Overview of crystals of space group R3m with calculated elastic constant C33, lattice parameter c and transverse speed of sound

The table lists the elastic constant C33, lattice parameter c and transverse speed of sound of 9 crystals of space group R3m, calculated with PBE+D3(BJ) in SIESTA.

\begin{tabular}{lrrr}
\hline
crystal & C33 (GPa) & c (Å) & transverse speed of sound (km/s) \\
\hline
Al2AsP & 153.77 & 19.353 & 3.768 \\
MgSnN2 & 215.59 & 16.940 & 3.252 \\
Mg2PCl & 32.89 & 19.005 & 2.372 \\
RbLuAsI & 53.74 & 25.183 & 1.761 \\
InBSbP & 183.51 & 19.719 & 2.960 \\
MgGeN2 & 291.25 & 16.272 & 3.775 \\
MgSiN2 & 347.65 & 15.908 & 4.920 \\
Mg2AsCl & 22.08 & 18.576 & 1.841 \\
InBAsP & 213.88 & 19.132 & 3.054 \\
\hline
\end{tabular}

The table shows a tendency for the transverse speed of sound to increase along with the elastic constant C33. InBAsP departs from this tendency: its elastic constant C33 is higher than that of Al2AsP (213.88 GPa against 153.77 GPa), yet its transverse speed of sound is lower (3.054 km/s against 3.768 km/s).